# Crystals that contain titanium: density, formation energy and mean nearest-neighbour distance

The table below gives the density, formation energy and mean nearest-neighbour distance of 14 crystals that contain titanium, calculated with MACE-MPA-0 in MACE 0.3.16.

| crystal | density (g/cm³) | formation energy (eV/atom) | mean nearest-neighbour distance (Å) |
|---|---|---|---|
| ZrHf2TiO8 (P2/m) | 6.99 | -3.4972 | 2.0497 |
| Sr2ZrTiO6 (P4/mcc) | 5.11 | -3.3212 | 2.1340 |
| TiAlGa2O6 (R3) | 5.21 | -2.4988 | 1.9297 |
| HfTiSn2Pb4O12 (I4mm) | 8.82 | -2.0579 | 2.1134 |
| ZrHfTi2N4 (P2/m) | 8.03 | -1.7413 | 2.1650 |
| Zr2HfTiS8 (P-4m2) | 4.58 | -1.2104 | 2.5219 |
| ZrTiS4 (R-3m) | 4.27 | -1.1501 | 2.5329 |
| TiZnCu2S4 (I-42m) | 3.92 | -0.7476 | 2.3216 |
| TiTaSi4 (C2/m) | 6.53 | -0.4723 | 2.4940 |
| TiW3Si5 (Cm) | 9.56 | -0.3117 | 2.5498 |
| TiCo2 (cubic Laves) | 7.34 | -0.3066 | 2.5030 |
| Ti6CoCu (P-6m2) | 5.61 | -0.0278 | 2.6910 |
| TiIn (WC type) | 6.73 | -0.0244 | 3.0012 |
| TiCd (R-3m) | 6.96 | 0.1225 | 2.9515 |

If we sort the table by formation energy, TiCd comes out on top with 0.1225 eV/atom and ZrHf2TiO8 at the bottom with -3.4972 eV/atom. As a rule, the crystals with a higher formation energy also have a larger mean nearest-neighbour distance, though the rule is not strict. TiZnCu2S4 and Zr2HfTiS8 run against this: TiZnCu2S4 has the higher formation energy (-0.7476 eV/atom against -1.2104 eV/atom), yet its mean nearest-neighbour distance is smaller (2.3216 Å against 2.5219 Å). The mean formation energy is -2.8438 eV/atom for the 4 crystals that contain oxygen and -0.5870 eV/atom for all the others. A word of caution: whether all of these crystals can be made is not something these calculations reveal. Some exist only on paper.